Calculated minimum direct gap and ionisation energy for films that contain sulfur

Calculations with PBEsol in VASP 6.6.1 were carried out for 20 films that contain sulfur, and the resulting minimum direct gap and ionisation energy are tabulated below.

| crystal | crystal structure | film | minimum direct gap (eV) | ionisation energy (eV) |
|---|---|---|---|---|
| NaS(10-10) | P-62m | 17.6 Å | 1.147 | 3.679 |
| KBiS2(11-20) | R-3m | 10.2 Å | 1.192 | 4.383 |
| RbKS3(100) | Cmc2_1 | 11.0 Å | 1.421 | 4.657 |
| GeS(11-20) | R3m | 9.4 Å | 0.841 | 4.690 |
| CaMgS2(11-20) | R-3m | 7.7 Å | 2.300 | 4.779 |
| BaZrS3(100) | Pnma | 3.5 Å | 0.657 | 4.791 |
| Zn5TeSeS3(100) | Imm2 | 5.9 Å | 1.464 | 5.110 |
| Sb2AsS2(110) | C2/m | 7.3 Å | 1.199 | 5.230 |
| Zn5TeSe3S(010) | Imm2 | 6.0 Å | 1.505 | 5.238 |
| CuAgS(100) | Cmcm | 3.9 Å | 2.472 | 5.398 |
| Zn6TeSe3S2(100) | C2 | 11.9 Å | 1.630 | 5.482 |
| NaYbS2(11-20) | R-3m | 3.9 Å | 3.086 | 5.762 |
| Zn3Hg2SeS4(11-20) | – | 8 Å, Se at the surface | 1.481 | 5.772 |
| MgCdTeS(11-20) | P3m1 | 8.6 Å | 1.887 | 5.851 |
| Zn3SeS2(100) | Imm2 | 7.7 Å | 2.282 | 5.922 |
| Th5Si5S4O16(110) | – | 13 Å, S at the surface | 2.113 | 5.942 |
| Na3AsS4(001) | I-43m | 14.0 Å | 1.653 | 5.945 |
| LiGaS2(100) | Pna2_1 | 6.5 Å | 2.473 | 5.990 |
| ZnHgS2(11-20) | P3m1 | 3.9 Å | 2.219 | 6.075 |
| Na2SO4(010) | Fddd | 7.3 Å | 4.303 | 6.336 |

An ionisation energy of 6.336 eV is calculated for Na2SO4(010), the highest value in the table. The lowest, 3.679 eV, belongs to NaS(10-10). Where the minimum direct gap is larger, the ionisation energy is usually higher too. CaMgS2(11-20) does not follow this tendency. Compared with Zn3Hg2SeS4(11-20), it has the larger minimum direct gap (2.300 eV against 1.481 eV), but the lower ionisation energy (4.779 eV against 5.772 eV).